**Crystals of space group P3m1: minimum direct gap and effective hole mass**

The table lists the minimum direct gap and effective hole mass of 9 crystals of space group P3m1, calculated with RPBE in SIESTA. The calculations start from structures already relaxed with PBE. The formula alone fixes the mean atomic mass, so it is not a calculated result.

| crystal | minimum direct gap (eV) | mean atomic mass (u) | hole mass (mₑ) |
|---|---|---|---|
| Sc2Al3BN6 | 2.28 | 22.1 | 1.388 |
| Al3Ga2BN6 | 3.00 | 26.3 | 0.676 |
| Y2Al3BN6 | 1.78 | 29.5 | 0.942 |
| ZnSiN2 | 0.70 | 30.4 | 0.623 |
| Mg2ZnCdS4 | 2.22 | 44.3 | 0.628 |
| Al2Ga4As3P3 | 0.98 | 54.2 | 0.222 |
| Al2In4As3P3 | 0.62 | 69.2 | 0.157 |
| Mg2Cd2HgSe5 | 0.55 | 86.9 | 0.264 |
| BeCdHgTe3 | 0.67 | 117.5 | 0.163 |

The effective hole mass peaks at 1.388 mₑ for Sc2Al3BN6 and bottoms out at 0.157 mₑ for Al2In4As3P3. The mean atomic mass and the effective hole mass largely move in opposite directions. Compare Y2Al3BN6 with Al3Ga2BN6: Y2Al3BN6 has the higher mean atomic mass (29.5 u versus 26.3 u) but the larger effective hole mass (0.942 mₑ versus 0.676 mₑ).